This screening covered 11 crystals that contain gold. Their density of states near the Fermi level and Fermi velocity were computed with r2SCAN in GPAW and are collected in the table. Before these calculations, all structures were relaxed with a different method, PBE. Unlike the other columns, the mean atomic mass comes from the formula alone, not from the calculations.

```
crystal     structure  mean atomic mass (u)  DOS within 0.2 eV of the Fermi level (states/eV per atom)  mean Fermi velocity (×10⁵ m/s)
GaAuSe2          P3m1                106.16                                                      0.231                           3.756
CuAu2           P-3m1                152.50                                                      0.274                          12.035
Ga2Au    antifluorite                112.14                                                      0.309                          11.712
AuSn        NiAs type                157.84                                                      0.315                          11.839
ScAu2          I4/mmm                146.30                                                      0.344                           6.013
GaAuAsP           R3m                 93.15                                                      0.385                           6.357
LuInAu2       Heusler                170.93                                                      0.394                           9.454
AgAuPb2       Heusler                179.81                                                      0.400                           8.743
AuPt           P4/mmm                196.03                                                      0.681                           5.504
Ta2AgAu          Pmmm                166.69                                                      0.683                           5.265
AuPt2       CdI2 type                195.71                                                      1.136                           4.181
```

The highest density of states near the Fermi level in the table, 1.136 states/eV per atom, is found for AuPt2. At the other end, GaAuSe2 has the lowest density of states near the Fermi level, 0.231 states/eV per atom. Where the mean atomic mass is higher, the density of states near the Fermi level is usually higher too. The trend has exceptions. CuAu2 has a higher mean atomic mass than GaAuAsP (152.50 u against 93.15 u), yet its density of states near the Fermi level, 0.274 states/eV per atom, is lower than that of GaAuAsP, 0.385 states/eV per atom. With almost equal mean atomic mass, 196.03 u for AuPt and 195.71 u for AuPt2, the two crystals still differ clearly in density of states near the Fermi level: 0.681 states/eV per atom and 1.136 states/eV per atom.